Results for sheets that contain platinum, mean nearest-neighbour distance and minimum direct gap

For 9 sheets that contain platinum, the mean nearest-neighbour distance and minimum direct gap were computed with PBE in SIESTA 5.4.2. The table shows them.

```
crystal    mean nearest-neighbour distance (Å)  minimum direct gap (eV)
PtTe2                                   2.7346                     1.08
ZrPtSe4                                 2.6051                     0.64
PtSnSe4                                 2.5999                     1.25
HfPtSe2S2                               2.5221                     0.78
PtSnSe2S2                               2.5163                     1.15
Pt3Se5S                                 2.5103                     1.37
ZrPtSe2S2                               2.5088                     0.82
PtSn3S8                                 2.5050                     1.60
PtSeS                                   2.4702                     1.59
```

The minimum direct gap ranges from 0.64 eV for ZrPtSe4 to 1.60 eV for PtSn3S8. In most cases, the crystal with the larger mean nearest-neighbour distance has the smaller minimum direct gap. PtSnSe4 and ZrPtSe2S2 go against this. The mean nearest-neighbour distance of PtSnSe4 is larger (2.5999 Å against 2.5088 Å), but its minimum direct gap is larger (1.25 eV against 0.82 eV). The mean nearest-neighbour distance of ZrPtSe4 is 2.6051 Å, that of PtSnSe4 2.5999 Å, almost equal. Their minimum direct gaps differ clearly, 0.64 eV against 1.25 eV.